# Calculated minimum direct gap, mean nearest-neighbour distance and effective electron mass of crystals of three elements

The table lists the minimum direct gap, mean nearest-neighbour distance and effective electron mass of 7 crystals of three elements, calculated with WC in SIESTA.

```
crystal   structure  minimum direct gap (eV)  mean nearest-neighbour distance (Å)  electron mass (mₑ)
ZnPtF6          R-3                      2.1                               1.9627               3.374
SrHfO3         Imma                      4.0                               2.1565               0.555
Li2PtCl6      Fm-3m                      1.3                               2.5370               0.500
ScAl3N4       Pm-3m                      2.0                               2.1000               0.379
Na2SnCl6      Fm-3m                      1.8                               2.6703               0.366
Sc2GaN3      I4/mmm                      0.4                               2.1694               0.241
NaAuBr2        R-3m                      1.0                               2.8948               0.235
```

Crystals with a larger mean nearest-neighbour distance mostly have a smaller effective electron mass. An exception: SrHfO3 has a larger mean nearest-neighbour distance than ScAl3N4 (2.1565 Å against 2.1000 Å), and still its effective electron mass of 0.555 mₑ is larger than that of ScAl3N4, 0.379 mₑ. Of these, NaAuBr2 has the largest mean nearest-neighbour distance (2.8948 Å) and ZnPtF6 the smallest mean nearest-neighbour distance (1.9627 Å).